**Point defects in crystals that contain silicon: gap between filled and empty levels and maximum atomic spin moment**

Here we look at 9 point defects in crystals that contain silicon. For each of them the table gives the gap between filled and empty levels and maximum atomic spin moment, calculated with LDA in VASP.

| crystal | crystal structure | defect | gap between filled and empty levels (eV) | max. spin moment of an atom (μB) |
|---|---|---|---|---|
| TiSi2O6 | C222 | 25% Sb | 0.000 | 0.20 |
| Si2N2O | Cmc2_1 | F-doped, cell of 30 atoms | 0.000 | 0.12 |
| Mg2SiSnN4 | I-4 | Mg-on-Si antisite, cell of 32 atoms | 0.000 | 0.23 |
| Si2GeO6 | C2 | In-doped, cell of 36 atoms | 0.000 | 0.12 |
| SiO2 | P4_12_12 | 12.5% B | 0.126 | 0.19 |
| SiGeO4 | Pc | B-doped, cell of 24 atoms | 0.149 | 0.25 |
| Si2CO6 | C2 | 16.7% N | 0.260 | 0.52 |
| Si3N4 | I-43d | C-doped, cell of 28 atoms | 0.482 | 0.33 |
| Na2SiO3 | Cmc2_1 | P-doped, cell of 36 atoms | 0.564 | 0.32 |

Crystals with a larger maximum atomic spin moment tend to have a larger gap between filled and empty levels as well. The Mg-on-Si antisite in Mg2SiSnN4 and SiO2 with 12.5% B are one example that goes against this tendency. The Mg-on-Si antisite in Mg2SiSnN4 has the larger maximum atomic spin moment (0.23 μB against 0.19 μB), but its gap between filled and empty levels is smaller: 0.000 eV against 0.126 eV.